Calculations with r2SCAN, performed in GPAW 26.7.0, provide the ionisation energy and minimum direct gap of the 8 films with (110) faces gathered in the following table. All calculations start from crystal structures that were first relaxed with PBEsol.

| crystal | crystal structure | film | ionisation energy (eV) | minimum direct gap (eV) |
|---|---|---|---|---|
| GaBi(110) | – | 9 Å, Bi at the surface | 4.20 | 0.417 |
| TiC(110) | zinc blende | 10.0 Å | 3.72 | 0.680 |
| TiSnSe4(110) | Imma | 5.2 Å | 5.80 | 0.839 |
| GeSn(110) | zinc blende | 8.6 Å, H-capped | 4.63 | 1.126 |
| InP(110) | zinc blende | 10.4 Å | 5.41 | 1.513 |
| BP(110) | zinc blende | 9.6 Å | 5.78 | 1.796 |
| GaN(110) | zinc blende | 7.9 Å | 6.03 | 2.154 |
| GaP(110) | zinc blende | 3.8 Å | 5.85 | 2.418 |

In most cases, a crystal with a higher ionisation energy than another also has a larger minimum direct gap. Not every pair follows this pattern. Although TiSnSe4(110) has a higher ionisation energy than InP(110), 5.80 eV versus 5.41 eV, its minimum direct gap of 0.839 eV is smaller than that of InP(110), which is 1.513 eV. Consider TiSnSe4(110) and BP(110): their ionisation energies nearly coincide (5.80 eV and 5.78 eV), whereas the minimum direct gap is 0.839 eV for the former and 1.796 eV for the latter.